We calculated the density of states near the Fermi level and distance to the site's neighbours of 8 point defects in crystals that contain molybdenum with r2SCAN. The calculations used VASP. The table gives the results.

| crystal | crystal structure | defect | DOS within 0.4 eV of the Fermi level (states/eV per atom) | mean distance to neighbours (Å) |
|---|---|---|---|---|
| WMoN2 | P3m1 | 25% B | 0.3 | 2.22 |
| W4MoN5 | Amm2 | 12.5% Zr | 0.5 | 2.24 |
| TaMoCN | P-6m2 | 12.5% B | 0.4 | 2.26 |
| MoN | P6_3mc | 12.5% Sn | 0.5 | 2.30 |
| MoB2 | P6/mmm | Cr-doped, cell of 24 atoms | 0.5 | 2.38 |
| Ru3Mo | P6_3/mmc | 16.7% V | 1.0 | 2.69 |
| WMo2 | CdI2 type | 25% Cr | 0.6 | 2.70 |
| IrMo3 | Pm-3n | 12.5% Pt | 1.1 | 2.79 |

The distance to the site's neighbours ranges from 2.22 Å for WMoN2 with 25% B to 2.79 Å for IrMo3 with 12.5% Pt. In most cases, a larger distance to the site's neighbours goes with a higher density of states near the Fermi level.

An exception is TaMoCN with 12.5% B. Its distance to the site's neighbours of 2.26 Å is larger than the 2.24 Å of W4MoN5 with 12.5% Zr. Its density of states near the Fermi level of 0.4 states/eV per atom is lower than the 0.5 states/eV per atom of W4MoN5 with 12.5% Zr. The mean distance to the site's neighbours is 2.25 Å among the 4 crystals that contain nitrogen and 2.64 Å among the remaining ones.